# Minimum direct gaps of crystals that contain germanium: calculated values

Scope: 12 crystals that contain germanium. Quantities: minimum direct gaps. Method: LDA, run in CP2K. The crystal structures were relaxed beforehand with a different method, PBEsol. No calculation is needed for the mean atomic mass, which follows from the formula.

| crystal | structure | minimum direct gap (eV) | mean atomic mass (u) |
|---|---|---|---|
| Si2GeO6 | C222 | 4.59 | 24.98 |
| TiSi2GeN4O2 | P1 | 2.68 | 26.47 |
| TiGeO4 | Pmn2_1 | 1.49 | 30.75 |
| Si15Ge | Amm2 | 0.67 | 30.87 |
| Si2GeSnO8 | C2 | 3.30 | 31.29 |
| Si5GeP8 | Cc | 0.47 | 32.92 |
| ZrGeO4 | I4_1/a | 3.92 | 37.98 |
| Zn3In2GeO8 | Cm | 0.91 | 44.74 |
| Si7Ge5 | P3m1 | 0.43 | 46.65 |
| SiGe | R-3m | 0.46 | 50.36 |
| MgGe2PbN4 | Cm | 1.16 | 54.10 |
| GeSn2Te2Se | P3m1 | 0.23 | 107.37 |

- Crystals with a higher mean atomic mass mostly have a smaller minimum direct gap.
- The tendency does not hold for ZrGeO4 and TiGeO4. Although ZrGeO4 has the higher mean atomic mass, 37.98 u against 30.75 u, its minimum direct gap of 3.92 eV is larger than the 1.49 eV of TiGeO4.
- Likewise, MgGe2PbN4 and Si5GeP8 do not follow the tendency: although the mean atomic mass of MgGe2PbN4 (54.10 u) is higher than that of Si5GeP8 (32.92 u), the minimum direct gap of MgGe2PbN4 (1.16 eV) is larger than that of Si5GeP8 (0.47 eV).